This table summarises the defect formation energy, maximum shift of a host atom and maximum gap near the Fermi level of 6 point defects in crystals that contain phosphorus. The values are not measured but were calculated with LDA in VASP 6.6.1.

\begin{tabular}{lrrrrr}
\hline
crystal & crystal structure & defect & defect formation energy (eV) & max. shift of a host atom (Å) & max. gap near the Fermi level (eV) \\
\hline
BP & wurtzite & B-on-P antisite, cell of 36 atoms & 2.33 & 0.14 & 0.5 \\
Ga3PO7 & R3m & Ga vacancy, cell of 32 atoms & 10.87 & 0.32 & 3.3 \\
GaP & R-3m & P interstitial, cell of 29 atoms & 3.45 & 1.19 & 0.2 \\
GaAlP2 & P-4m2 & P vacancy (next to 4 Al), cell of 31 atoms & 4.09 & 0.22 & 0.8 \\
Al4AsP3 & Amm2 & Al vacancy (next to 4 P), −1.2\% biaxial strain in the (001) plane, cell of 31 atoms & 5.14 & 0.16 & 0.8 \\
NaSnP & P6\_3mc & P interstitial, cell of 25 atoms & 1.41 & 0.39 & 0.3 \\
\hline
\end{tabular}

Crystals with a higher defect formation energy tend, on the whole, to have a larger maximum gap near the Fermi level as well. The P interstitial in GaP departs from this trend. Its defect formation energy is higher than that of the B-on-P antisite in BP (3.45 eV against 2.33 eV), yet its maximum gap near the Fermi level is smaller (0.2 eV against 0.5 eV). The defects considered are neutral, and their energies refer to atoms exchanged with the pure elements.